We calculated the density of states near the Fermi level and work function of 9 films with (100) faces using PBE+D3(BJ) as implemented in CP2K 2026.2. The table below collects the values. The structures used here had first been relaxed with PBE.

| crystal | crystal structure | film | DOS within 0.2 eV of the Fermi level (states/eV per atom) | work function (eV) |
|---|---|---|---|---|
| CuSe2(100) | Pnnm | 12.7 Å | 0.512 | 5.0 |
| Si3GeC2(100) | I-4m2 | 8.2 Å | 0.187 | 4.6 |
| Au9HgSn2(100) | C2 | 8.7 Å | 0.318 | 4.6 |
| AlAu(100) | P2_1/m | 19.1 Å | 0.267 | 4.4 |
| CuAuSn4Bi4(100) | C2 | 13.2 Å | 0.450 | 4.1 |
| Ga3AsN2(100) | I-4m2 | 7.0 Å | 0.089 | 4.0 |
| LaAl3Cu(100) | I4mm | 4.3 Å | 0.618 | 3.9 |
| In4CuAg(100) | I422 | 13.7 Å | 0.446 | 3.9 |
| Li2Mg(100) | Cmcm | 9.8 Å | 0.497 | 3.7 |

Knowing the density of states near the Fermi level of a crystal here said little about its work function.